# Crystals of space group P3m1 that contain oxygen: mean nearest-neighbour distance, density and band gap

The table lists the mean nearest-neighbour distance, density and band gap of 11 crystals of space group P3m1 that contain oxygen, calculated with WC in SIESTA.

```json
[
  {"crystal": "LaYO3", "mean nearest-neighbour distance (Å)": 2.313, "density (g/cm³)": 6.213, "band gap (eV)": 3.95},
  {"crystal": "LuYBi2O6", "mean nearest-neighbour distance (Å)": 2.303, "density (g/cm³)": 9.069, "band gap (eV)": 1.81},
  {"crystal": "La2LuYO6", "mean nearest-neighbour distance (Å)": 2.292, "density (g/cm³)": 7.292, "band gap (eV)": 3.96},
  {"crystal": "LaY2ScO6", "mean nearest-neighbour distance (Å)": 2.234, "density (g/cm³)": 5.669, "band gap (eV)": 3.54},
  {"crystal": "LaLu2ScO6", "mean nearest-neighbour distance (Å)": 2.215, "density (g/cm³)": 8.033, "band gap (eV)": 3.52},
  {"crystal": "LaScO3", "mean nearest-neighbour distance (Å)": 2.183, "density (g/cm³)": 5.660, "band gap (eV)": 3.53},
  {"crystal": "YScO3", "mean nearest-neighbour distance (Å)": 2.154, "density (g/cm³)": 4.974, "band gap (eV)": 3.61},
  {"crystal": "ScGaO3", "mean nearest-neighbour distance (Å)": 2.015, "density (g/cm³)": 4.984, "band gap (eV)": 2.52},
  {"crystal": "Mg2ZnCdO4", "mean nearest-neighbour distance (Å)": 2.002, "density (g/cm³)": 4.636, "band gap (eV)": 0.88},
  {"crystal": "Zn5CdO6", "mean nearest-neighbour distance (Å)": 1.981, "density (g/cm³)": 5.951, "band gap (eV)": 0.24},
  {"crystal": "Ti3GeO8", "mean nearest-neighbour distance (Å)": 1.783, "density (g/cm³)": 2.020, "band gap (eV)": 3.51}
]
```

At 2.313 Å, LaYO3 showed the largest mean nearest-neighbour distance of the table. Ti3GeO8 showed the smallest mean nearest-neighbour distance, at 1.783 Å. A higher density generally went together with a larger mean nearest-neighbour distance. Zn5CdO6 and YScO3 did not follow this tendency. Zn5CdO6 had the higher density of the two (5.951 g/cm³ against 4.974 g/cm³), but its mean nearest-neighbour distance of 1.981 Å was smaller than the 2.154 Å of YScO3.

With WC, calculated band gaps usually came out smaller than measured values. The calculations did not settle whether every crystal listed can be made. Some are known only on paper.